## Films that contain antimony: surface energy and ionisation energy

Below are the surface energy and ionisation energy of 8 films that contain antimony. The values are results of LDA calculations carried out with VASP.

```
crystal            crystal structure   film  surface energy (J/m²)  ionisation energy (eV)
ScNbCo2Sb2(11-20)                R3m  4.2 Å                    1.9                     4.3
B3SbAs2(100)                    Imm2  6.9 Å                    1.6                     5.3
Ga2InSbAs2(11-20)               P3m1  6.3 Å                    0.7                     5.0
InAlSb2(11-20)                   R3m  8.9 Å                    0.6                     4.9
AlIn2SbAs2(010)                 Imm2  4.3 Å                    0.6                     4.9
GaInSb2(11-20)                  P3m1  8.8 Å                    0.5                     5.0
GaInSbAs(11-20)                  R3m  8.5 Å                    0.5                     4.9
Li3Sb(111)                Cu3Au type  4.7 Å                    0.4                     4.4
```

Comparing the surface energy with the ionisation energy for these crystals gives no clear relation. The ionisation energy is highest for B3SbAs2(100) (5.3 eV) and lowest for ScNbCo2Sb2(11-20) (4.3 eV). Of the crystals in the table, 4 contain arsenic. Their mean ionisation energy is 5.0 eV, while that of the others is 4.7 eV.